# Point defects in crystals that contain oxygen compared by distance to the site's neighbours, gap between filled and empty levels and change in volume per atom

The distance to the site's neighbours, gap between filled and empty levels and change in volume per atom of 10 point defects in crystals that contain oxygen were calculated with r2SCAN in the unnamed plane-wave code and are gathered in the table that follows.

```
crystal      crystal structure                      defect  mean distance to neighbours (Å)  gap between filled and empty levels (eV)  change in volume (%)
CaTiGeO5                  C2/c   S-doped, cell of 32 atoms                           2.1021                                     2.958                 3.810
Nb2O5                     C2/c  Fe-doped, cell of 28 atoms                           1.8786                                     1.387                −3.135
Ba2SnO4                 I4/mmm   V-doped, cell of 35 atoms                           1.9746                                     1.140                −1.568
TiZnO3                     R3c  Cu-doped, cell of 40 atoms                           2.0943                                     0.890                −0.057
ThTi2O6                   C2/c                      25% In                           2.1467                                     0.556                 3.587
YAlO3                     Pnma                     8.33% P                           2.2873                                     0.000                 9.118
Sr4SnO6                   R-3c  In-doped, cell of 44 atoms                           2.1762                                     0.000                 0.245
Mg2SiSnO6                   R3  Al-doped, cell of 40 atoms                           1.9238                                     0.000                 1.297
KNaLi6Pb2O8                 P1  Mg-doped, cell of 36 atoms                           1.9481                                     0.000                 2.335
BaSn2PbO6                 Amm2                     8.33% F                           2.2800                                     0.000                 5.244
```

Crystals with a larger distance to the site's neighbours tend to have a larger change in volume per atom as well, though the trend is not strict. Compare V-doped Ba2SnO4 with Al-doped Mg2SiSnO6. The former has the larger distance to the site's neighbours, 1.9746 Å against 1.9238 Å, but its change in volume per atom is smaller, −1.568 % against 1.297 %. The same pattern is broken again by Cu-doped TiZnO3 and Mg-doped KNaLi6Pb2O8. Here Cu-doped TiZnO3 shows the larger distance to the site's neighbours (2.0943 Å, while Mg-doped KNaLi6Pb2O8 has 1.9481 Å), and still the change in volume per atom of Cu-doped TiZnO3, −0.057 %, is smaller than the 2.335 % of Mg-doped KNaLi6Pb2O8.